The table below lists the electron affinity, ionisation energy and band gap of 8 films with (10-10) faces, all calculated with WC in SIESTA 5.4.2.

| crystal | crystal structure | film | electron affinity (eV) | ionisation energy (eV) | band gap (eV) |
|---|---|---|---|---|---|
| CdSn2Te3(10-10) | P-3m1 | 3.9 Å | 4.152 | 4.48 | 0.3 |
| HgS(10-10) | wurtzite | 14.4 Å | 4.882 | 5.49 | 0.6 |
| Zn3CdO4(10-10) | – | 11 Å, Cd at the surface | 4.668 | 5.30 | 0.6 |
| Cd3TeSe2(10-10) | – | 11 Å, Te at the surface | 4.207 | 5.01 | 0.8 |
| CdSe(10-10) | wurtzite | 11.2 Å | 4.449 | 5.74 | 1.3 |
| CdS(10-10) | P6_3mc | 7.3 Å | 4.532 | 5.97 | 1.4 |
| ZnSnF6(10-10) | R-3 | 7.6 Å | 6.236 | 7.97 | 1.7 |
| Na2LiF3(10-10) | P-3m1 | 8.2 Å | 1.089 | 6.41 | 5.3 |

The band gap and the ionisation energy tend to rise together: a larger band gap mostly goes with a higher ionisation energy. One case running against this is Cd3TeSe2(10-10), whose band gap (0.8 eV) exceeds that of HgS(10-10) (0.6 eV) while its ionisation energy (5.01 eV) is lower than that of HgS(10-10) (5.49 eV).